What follows are calculated formation energy and maximum atomic spin moment for 6 crystals of space group Cm. I did the calculations in Quantum ESPRESSO 7.5 at the PBE level. Keep in mind that the mean atomic mass is not a computed result. It is fixed by the composition.

| crystal | formation energy (eV/atom) | mean atomic mass (u) | max. spin moment of an atom (μB) |
|---|---|---|---|
| Co2Ni3Cu | 0.03 | 59.6 | 1.84 |
| MnFe5Co | 0.03 | 56.2 | 2.44 |
| MnFe4Ni11 | -0.06 | 57.7 | 3.16 |
| MgCuO2 | -1.46 | 30.0 | 0.60 |
| NaLiTiCoO4 | -2.01 | 25.1 | 2.45 |
| Y3TiO6 | -3.30 | 41.1 | 0.33 |

Split by whether they contain oxygen, the crystals give mean formation energies of -2.26 eV/atom (those 3) and 0.00 eV/atom (the rest). Where the mean atomic mass is higher, the formation energy is mostly higher as well. MnFe4Ni11 and MnFe5Co don't fit the trend. Although MnFe4Ni11 has the higher mean atomic mass (57.7 u versus 56.2 u), its formation energy is lower: -0.06 eV/atom against 0.03 eV/atom.